# Calculated maximum zone-centre phonon frequency without LO shift and volume per atom of crystals of space group I4/mmm

We calculated the maximum zone-centre phonon frequency without LO shift and volume per atom of 9 crystals of space group I4/mmm. The method was SevenNet-0, and the runs were done in SevenNet 0.13.0.

```
crystal     max. phonon at Γ, no LO shift (cm⁻¹)  volume per atom (Å³)
C                                        1362.10                 6.013
Zr2GeO6                                   628.54                10.823
Hf2TiC3                                   667.69                11.883
CoNi2Ge6                                  215.46                15.551
W2Mo3                                     186.68                16.086
Ge2SnO3                                   584.43                17.146
CeRu2Si2                                  351.06                17.161
Ag5Hg4                                    101.53                20.440
CsRb3Br2F2                                126.73                35.692
```

The volume per atom and the maximum zone-centre phonon frequency without LO shift tend to go opposite ways. A larger volume per atom usually comes with a lower maximum zone-centre phonon frequency without LO shift. There can be exceptions. Ge2SnO3 and CoNi2Ge6 break the pattern. The volume per atom of Ge2SnO3 is larger: 17.146 Å³ against 15.551 Å³. But its maximum zone-centre phonon frequency without LO shift is higher: 584.43 cm⁻¹ against 215.46 cm⁻¹. CsRb3Br2F2 has the largest volume per atom here, 35.692 Å³. C has the smallest, 6.013 Å³.